### The minimum direct gap and mean nearest-neighbour distance of films with (001) faces that contain oxygen

The table below listed the minimum direct gap and mean nearest-neighbour distance of 9 films with (001) faces that contain oxygen, all calculated with PBEsol in GPAW.

```
crystal        crystal structure                     film  minimum direct gap (eV)  mean nearest-neighbour distance (Å)
ZrTiO4(001)               I4_1/a                    5.2 Å                      3.2                                1.881
TaAlSeO3(001)                  –  10 Å, Se at the surface                      1.4                                1.980
Al2O3(001)                  C2/m                   16.4 Å                      2.8                                1.781
CdSnO3(001)                 Pnma                    5.5 Å                      1.1                                2.055
MgTa2O6(001)            P4_2/mnm                   13.8 Å                      2.7                                1.928
HfTiO4(001)                 P2_1                    5.0 Å                      2.8                                1.944
Mg3Zn2O5(001)               Immm                    7.5 Å                      0.9                                2.048
AlPO4(001)                  P2_1                    4.5 Å                      5.7                                1.578
GeSnO4(001)                    –    8 Å, O at the surface                      1.0                                1.886
```

When the crystals were compared by minimum direct gap and by mean nearest-neighbour distance, a larger minimum direct gap was mostly matched by a smaller mean nearest-neighbour distance. Comparing TaAlSeO3(001) with GeSnO4(001) gave a counterexample. The minimum direct gap of TaAlSeO3(001), 1.4 eV, was larger than that of GeSnO4(001), 1.0 eV, whereas its mean nearest-neighbour distance, 1.980 Å, was larger than the 1.886 Å found for GeSnO4(001). We split the table into the 3 crystals that contain aluminium and the others. The mean minimum direct gap was 3.3 eV for the first group and 1.9 eV for the second.